Table 1 lists the density, formation energy and mean nearest-neighbour distance of 14 crystals of space group P3m1, calculated at the LDA level with CP2K.

| crystal | density (g/cm³) | formation energy (eV/atom) | mean nearest-neighbour distance (Å) |
|---|---|---|---|
| Si4Ge7Sn | 4.7 | 0.068 | 2.40 |
| Ge3Sn | 5.7 | 0.061 | 2.48 |
| SiGe11 | 5.3 | 0.005 | 2.41 |
| HgGeSb2Te5 | 7.4 | -0.095 | 2.98 |
| TiSi2C3 | 3.6 | -0.123 | 1.89 |
| Ga2In4Sb3As3 | 5.7 | -0.134 | 2.61 |
| GaInSbAs | 5.7 | -0.175 | 2.53 |
| GaB5P2N4 | 3.2 | -0.264 | 1.66 |
| B3AsP2 | 3.9 | -0.315 | 1.95 |
| GaInGe2Se5 | 6.1 | -0.352 | 2.65 |
| Ga4SbN3 | 6.2 | -0.468 | 2.03 |
| Al2In2SbN3 | 5.8 | -0.676 | 2.06 |
| MgZn2CdS4 | 3.9 | -0.965 | 2.34 |
| YAl4BN6 | 3.9 | -1.421 | 1.82 |

A larger mean nearest-neighbour distance is, for most entries, accompanied by a higher density. Exceptions do occur. Ge3Sn has a larger mean nearest-neighbour distance than Ga4SbN3 (2.48 Å against 2.03 Å), yet its density is lower (5.7 g/cm³ against 6.2 g/cm³). Likewise, SiGe11 shows a larger mean nearest-neighbour distance than Al2In2SbN3 (2.41 Å and 2.06 Å, respectively) but a density that is lower (5.3 g/cm³ against 5.8 g/cm³). Of all entries, HgGeSb2Te5 has the highest density (7.4 g/cm³) and GaB5P2N4 the lowest (3.2 g/cm³).